### Crystals that contain iron: calculated transverse speed of sound, maximum zone-centre phonon frequency without LO shift and elastic constant C44

For 13 crystals that contain iron, the table gives the transverse speed of sound, maximum zone-centre phonon frequency without LO shift and elastic constant C44. These values come from calculations with r2SCAN, carried out in VASP 6.6.1. The mean atomic mass comes straight from the formula and is not an outcome of the calculations.

```
crystal               transverse speed of sound (km/s)  max. phonon at Γ, no LO shift (cm⁻¹)  C44 (GPa)  mean atomic mass (u)
FePd3 (Cu3Au type)                                2.63                                 218.1        100                 93.78
FeCo3 (Cu3Au type)                                2.81                                 312.6        134                 58.16
VFeSb (half-Heusler)                              2.94                                 280.9         52                 76.18
Fe3Ge (Cu3Au type)                                3.00                                 297.1        110                 60.04
FeNi3 (Cu3Au type)                                3.43                                 289.0        142                 57.98
ZrFe2Sn (Heusler)                                 3.59                                 250.1        116                 80.41
FeCo (CsCl type)                                  3.74                                 275.8        144                 57.39
TaAlFe2 (Heusler)                                 3.92                                 348.5        163                 79.91
TiFe (CsCl type)                                  4.09                                 259.9         89                 51.86
CaMgFeH6 (F-43m)                                  4.22                                1839.1         42                 14.03
FeSi (CsCl type)                                  4.36                                 340.0        110                 41.97
VAlFe2 (Heusler)                                  4.84                                 393.8        161                 47.40
FeSi (P2_13)                                      5.07                                 488.9        179                 41.97
```

The mean atomic mass and the transverse speed of sound tend to run against each other. Where the mean atomic mass is higher, the transverse speed of sound is mostly lower. The tendency does not always hold. For ZrFe2Sn the mean atomic mass is 80.41 u, for FeCo3 it is 58.16 u. The transverse speed of sound of ZrFe2Sn is 3.59 km/s, which is higher than the 2.81 km/s of FeCo3. A second exception concerns TaAlFe2 and FeNi3. TaAlFe2 has the higher mean atomic mass, 79.91 u against 57.98 u, yet its transverse speed of sound is higher than that of FeNi3, 3.92 km/s against 3.43 km/s. The transverse speed of sound spans from 2.63 km/s for FePd3 up to 5.07 km/s for FeSi (P2_13).